This table collects calculated distance to the site's neighbours, substitution energy and change in volume per atom for 9 iodine-doped crystals. All values come from r2SCAN+D3(BJ) calculations carried out in VASP 6.6.1.

| crystal | crystal structure | defect | mean distance to neighbours (Å) | substitution energy (eV) | change in volume (%) |
|---|---|---|---|---|---|
| GeS2 | P4_2/nmc | I-doped, cell of 24 atoms | 2.71 | 1.6 | 5.69 |
| W3MoTe2Se6 | Pmm2 | I-doped, cell of 24 atoms | 2.75 | 1.0 | −0.38 |
| Ga2SeS | R3m | I-doped, cell of 28 atoms | 2.76 | 2.0 | 1.44 |
| Al8Se7S | Pm | I-doped, cell of 32 atoms | 2.83 | 1.5 | 1.31 |
| NbSe2 | P6_3/mmc | I-doped, cell of 24 atoms | 2.85 | −0.2 | 2.67 |
| Ta2Se3S | P3m1 | I-doped, cell of 24 atoms | 2.86 | 0.0 | 2.33 |
| HfSnSe4 | P-3m1 | I-doped, cell of 24 atoms | 2.96 | 0.5 | 1.57 |
| HfTaTe4 | P2/m | I-doped, cell of 24 atoms | 2.97 | −0.3 | 1.21 |
| TaW3Te2S6 | P3m1 | I-doped, cell of 36 atoms | 3.12 | −0.4 | 0.57 |

Of the crystals listed, I-doped Ga2SeS has the highest substitution energy, at 2.0 eV, and I-doped TaW3Te2S6 the lowest, at −0.4 eV. A higher substitution energy generally goes with a smaller distance to the site's neighbours in this table, with some exceptions. One exception is I-doped HfSnSe4: its substitution energy of 0.5 eV is higher than the −0.2 eV of I-doped NbSe2, but its distance to the site's neighbours, 2.96 Å, is larger than that of I-doped NbSe2, 2.85 Å. A mean substitution energy of −0.2 eV is found for the 3 crystals that contain tantalum, and one of 1.1 eV for the remainder. The defects are neutral, and their energies are for atoms exchanged with the pure elements.